**Calculated shear modulus, density and elastic constant C11 of crystals that contain phosphorus**

Here we compare 15 crystals that contain phosphorus by their shear modulus, density and elastic constant C11. The values are not measured but calculated, with PET-MAD-S 1.6+D3(BJ) in UPET.

| crystal | structure | shear modulus (GPa) | density (g/cm³) | C11 (GPa) |
|---|---|---|---|---|
| TaRuP | half-Heusler | 80.2 | 10.527 | 317.3 |
| AgBiPCl | R3m | 7.8 | 6.881 | 74.6 |
| CuBiPCl | P3m1 | 15.8 | 5.515 | 72.7 |
| In3SbAsP | P3m1 | 23.9 | 5.448 | 90.1 |
| In5Sb3P2 | R3m | 23.0 | 5.441 | 84.9 |
| GaIn2As2P | P-4m2 | 32.3 | 5.278 | 111.8 |
| Zn2PI | R3m | 20.1 | 4.785 | 102.7 |
| GaIn5P6 | P-4m2 | 33.2 | 4.705 | 120.4 |
| GaBPN | P3m1 | 113.2 | 4.475 | 347.2 |
| GaBP2 | R3m | 82.6 | 3.814 | 216.8 |
| Al3GaPN3 | P6_3mc | 89.3 | 3.688 | 283.9 |
| Al2AsP | R3m | 43.8 | 3.104 | 142.7 |
| AlBPN | P3m1 | 120.2 | 3.028 | 364.9 |
| Al7GaP8 | R3m | 48.4 | 2.603 | 156.8 |
| AlP | R-3m | 39.4 | 2.286 | 140.1 |

As a rule, though not always, the crystals whose shear modulus is higher are also those whose elastic constant C11 is higher. The tendency has exceptions. One is CuBiPCl, which has a higher shear modulus than AgBiPCl (15.8 GPa against 7.8 GPa) but an elastic constant C11 of 72.7 GPa, lower than the 74.6 GPa of AgBiPCl. The shear modulus ranges from 7.8 GPa for AgBiPCl to 120.2 GPa for AlBPN. The mean shear modulus is 107.6 GPa for the 3 crystals that contain nitrogen and 37.5 GPa for the rest of the table.